We calculated the elastic constant C11 and longitudinal speed of sound of 8 crystals of space group I-4m2 with SevenNet-l3i5, using SevenNet, and list them in the following table. Mean atomic masses follow directly from the formulas and are not calculation results.

| crystal | C11 (GPa) | longitudinal speed of sound (km/s) | mean atomic mass (u) |
|---|---|---|---|
| VInSi2O8 | 322 | 7.7 | 29.2 |
| ZrHf2TiN4 | 493 | 6.5 | 69.0 |
| Al3As2P | 129 | 6.1 | 43.6 |
| ZnCd2S3 | 88 | 4.3 | 64.4 |
| AlCuPt2 | 227 | 4.0 | 120.2 |
| ZnCd2Se3 | 74 | 3.6 | 87.9 |
| AlGa2Sb3 | 57 | 3.3 | 88.6 |
| ZnCd2Te3 | 61 | 3.2 | 112.2 |

The elastic constant C11 is highest for ZrHf2TiN4, at 493 GPa, and lowest for AlGa2Sb3, at 57 GPa. Crystals with a higher longitudinal speed of sound tend to have a higher elastic constant C11 as well. VInSi2O8 runs against this trend: its longitudinal speed of sound is higher than that of ZrHf2TiN4 (7.7 km/s against 6.5 km/s), yet its elastic constant C11 is lower (322 GPa against 493 GPa). Averaged over the 3 crystals that contain cadmium, the elastic constant C11 is 74 GPa, against 246 GPa for the rest.